Table contents: effective electron mass and minimum direct gap of 13 crystals that contain oxygen, from GLLB-SC calculations performed with GPAW. Structural relaxation was performed with PBEsol before the property calculations. The mean atomic mass column is obtained from composition alone, not from the calculations.

| crystal | electron mass (mₑ) | minimum direct gap (eV) | mean atomic mass (u) |
|---|---|---|---|
| CoAgO2 (P6_3/mmc) | 0.62 | 1.77 | 49.70 |
| TaAsO4 (Cmmm) | 0.48 | 2.19 | 53.31 |
| BaTiO3 (P4mm) | 0.80 | 4.13 | 46.64 |
| SiPbO4 (I-4) | 0.89 | 4.38 | 49.88 |
| CuScO2 (P6_3/mmc) | 0.75 | 4.83 | 35.12 |
| AlInO3 (R3) | 0.35 | 4.86 | 37.96 |
| ScGaO3 (R3c) | 0.49 | 6.48 | 32.54 |
| AlGaO3 (R3c) | 0.38 | 6.53 | 28.94 |
| ZrSi2O6 (C222) | 0.65 | 9.14 | 27.04 |
| SiO2 (Ama2) | 0.60 | 10.08 | 20.03 |
| SiO2 (Imma) | 0.67 | 10.12 | 20.03 |
| SiO2 (C2) | 0.64 | 10.29 | 20.03 |
| SiO2 (Ima2) | 0.66 | 10.55 | 20.03 |

Effective electron mass and mean atomic mass show no systematic correlation here. The effective electron mass of SiPbO4, 0.89 mₑ, is the maximum of the set. The minimum, 0.35 mₑ, belongs to AlInO3.